# Results for point defects in crystals that contain cadmium: change in volume per atom and distance to the site's neighbours

This section reports calculated change in volume per atom and distance to the site's neighbours for 12 point defects in crystals that contain cadmium. All values were obtained with r2SCAN+rVV10 as implemented in VASP.

| crystal | crystal structure | defect | change in volume (%) | mean distance to neighbours (Å) |
|---|---|---|---|---|
| Mg2ZnCd3Te6 | C222 | 16.7% Sb | -0.4 | 2.742 |
| Cd2TeSe | P4/nmm | 6.25% Ga | -0.4 | 2.924 |
| Cd4HgTe5 | R3m | Sb-doped, cell of 30 atoms | 1.6 | 3.051 |
| CdH2O2 | P-3m1 | Sb-doped, cell of 45 atoms | 2.5 | 2.293 |
| ZnCdHgS3 | C2 | Ga-doped, cell of 24 atoms | -0.3 | 2.318 |
| Cd3TeSeS | P3m1 | Sb-doped, −1.5% biaxial strain in the (0001) plane, cell of 24 atoms | 0.4 | 2.736 |
| HgCdSe2 | P-4m2 | 25% Bi | 6.4 | 2.831 |
| Cd3HgTe4 | R3m | Cl-doped, cell of 32 atoms | 0.3 | 2.878 |
| CdCu2GeS4 | Pmn2_1 | 12.5% Br | 5.1 | 2.685 |
| TiCd | P4/nmm | 25% Pb | 5.7 | 3.116 |
| Zn3Cd2S5 | R3m | Cu-doped, cell of 30 atoms | -0.9 | 2.307 |
| SrCd | CsCl type | 25% In | 0.1 | 3.481 |

At the two ends of the range in distance to the site's neighbours are Sb-doped CdH2O2, with 2.293 Å, and SrCd with 25% In, with 3.481 Å. The distance to the site's neighbours and the change in volume per atom do not appear to be related in any systematic way here. The mean distance to the site's neighbours is 2.456 Å for the 3 crystals that contain zinc and 2.888 Å for all other crystals in the table.